Calculated with B3LYP in PySCF 2.15.1, the minimum direct gaps of 11 crystals of space group P3m1 are set out below. The structures used had previously been relaxed with r2SCAN. The mean atomic mass is not a calculated result but follows from the formula.

| crystal | minimum direct gap (eV) | mean atomic mass (u) |
|---|---|---|
| Si3Ge | 2.256 | 39.22 |
| Ge3TeSeS | 1.613 | 76.09 |
| Al3P2N | 1.547 | 26.15 |
| Cd3TeSe2 | 1.136 | 103.80 |
| B3P2N | 2.725 | 18.06 |
| Si3Ge2Sn | 1.438 | 58.04 |
| Cd4SeS3 | 1.988 | 78.10 |
| Al2PN | 0.939 | 24.74 |
| Zn4SeS3 | 2.985 | 54.58 |
| Si3Sn | 1.373 | 50.74 |
| SiSn | 1.330 | 73.40 |

At 2.985 eV, the minimum direct gap of Zn4SeS3 is the largest in the table. The minimum direct gap of Al2PN, at 0.939 eV, is the smallest. Within this set of crystals, the mean atomic mass cannot be read off from the minimum direct gap. Averaged over the 3 crystals that contain sulfur, the minimum direct gap is 2.195 eV. For the others the mean is 1.593 eV.